Using MACE 0.3.16, the distance to the site's neighbours and change in volume per atom of the 9 point defects in crystals that contain niobium collected in this table were computed with MACE-MPA-0.

```
crystal    crystal structure                                            defect  mean distance to neighbours (Å)  change in volume (%)
Zr3Nb2Ga3           P6_3/mcm                        Cd-doped, cell of 32 atoms                           2.9630                   1.2
Nb4AlC3             P6_3/mmc                                            25% Si                           2.9244                  -0.8
NbMo2              CdI2 type  25% Sn, +2.4% biaxial strain in the (0001) plane                           2.8431                   1.0
Hf4NbC5               I4/mmm                                             20% O                           2.3150                  -1.8
K2TaNbO6              P4/mmm                                          16.7% Cl                           2.3127                  12.9
TaNbN2                  Pmm2                                             25% C                           2.2395                   1.5
TiNb4N5               I4/mmm                         W-doped, cell of 50 atoms                           2.2160                   0.0
TaNbC2                 P-6m2                                             25% O                           2.1377                  -1.1
KSrNbPO6               F-43m                        Ta-doped, cell of 40 atoms                           2.0188                   0.2
```

Across the table, the distance to the site's neighbours ranges from 2.0188 Å for Ta-doped KSrNbPO6 to 2.9630 Å for Cd-doped Zr3Nb2Ga3. Within this set, the change in volume per atom does not follow the distance to the site's neighbours in any obvious way. Despite nearly equal distance to the site's neighbours (2.3150 Å for Hf4NbC5 with 20% O, 2.3127 Å for K2TaNbO6 with 16.7% Cl), these two crystals differ clearly in change in volume per atom (-1.8 % and 12.9 %).